# Table of defect formation energy and density of states near the Fermi level for nickel vacancies

We calculate the defect formation energy and density of states near the Fermi level of 13 nickel vacancies. We use PBEsol and run the calculations in VASP 6.6.1. The table below shows the results.

\begin{tabular}{lrrrr}
\hline
crystal & crystal structure & defect & defect formation energy (eV) & DOS within 0.4 eV of the Fermi level (states/eV per atom) \\
\hline
NiIr2Si6 & I4/mmm & Ni vacancy, cell of 35 atoms & 2.7 & 0.29 \\
Ni3S4 & Fd-3m & Ni vacancy (6-fold site), cell of 27 atoms & 2.4 & 0.59 \\
Y2NiRu3 & R-3m & Ni vacancy, cell of 23 atoms & 2.3 & 0.87 \\
CoNi3Si4 & Pm & Ni vacancy (site 1 of 3), cell of 31 atoms & 2.2 & 0.29 \\
Ni2PtIrSi4 & Pm & Ni vacancy (site 1 of 2), cell of 31 atoms & 2.2 & 0.28 \\
CoNi3 & Cu3Au type & Ni vacancy, cell of 31 atoms & 1.8 & 1.40 \\
Ni & fcc & Ni vacancy, cell of 26 atoms & 1.7 & 1.55 \\
Al2NiRu & P4/mmm & Ni vacancy, −3\% biaxial strain in the (001) plane, cell of 31 atoms & 1.3 & 0.41 \\
Al3FeCo2Ni2 & I4mm & Ni vacancy, cell of 31 atoms & 1.3 & 0.61 \\
TiAl2CoNi2 & Amm2 & Ni vacancy (next to 6 Al, 2 Co, 4 Ni and 2 Ti), cell of 23 atoms & 1.3 & 0.64 \\
NiSe2 & Pa-3 & Ni vacancy, cell of 23 atoms & 1.1 & 0.60 \\
Ni3Sn & Pmmn & Ni vacancy (site 1 of 2), cell of 31 atoms & 0.6 & 0.80 \\
MgNiH2 & P4/mmm & Ni vacancy, +1\% biaxial strain in the (001) plane, cell of 31 atoms & 0.4 & 0.16 \\
\hline
\end{tabular}

The Ni vacancy in MgNiH2 shows the lowest defect formation energy, 0.4 eV. The Ni vacancy in NiIr2Si6 shows the highest, 2.7 eV. The density of states near the Fermi level neither rises nor falls in any clear way with the defect formation energy here. Group the crystals. Those that contain silicon (3 of them) average 2.4 eV in defect formation energy. The remaining ones average 1.4 eV.